### Band gap and effective electron mass of crystals that contain germanium

This entry collects 6 crystals that contain germanium. For each one I list the band gap and effective electron mass, calculated in VASP at the rev-vdW-DF2 level.

| crystal | structure | band gap (eV) | electron mass (mₑ) |
|---|---|---|---|
| Mg3GeO4 | C2/m | 1.7 | 0.84 |
| CaGeCl4 | P4/nmm | 3.0 | 0.67 |
| CdGe2Cl6 | P-3m1 | 2.5 | 0.48 |
| Ge2TeS | R3m | 0.6 | 0.34 |
| GeSn2Se3S3 | Cm | 0.4 | 0.32 |
| Ge4TeSe3 | Cmc2_1 | 0.5 | 0.21 |

On the whole the band gap goes up with the effective electron mass, with some exceptions. One exception is Mg3GeO4: its effective electron mass is larger than that of CaGeCl4 (0.84 mₑ against 0.67 mₑ), yet its band gap is smaller (1.7 eV against 3.0 eV). CaGeCl4 has the largest band gap in the table (3.0 eV), and GeSn2Se3S3 has the smallest band gap (0.4 eV).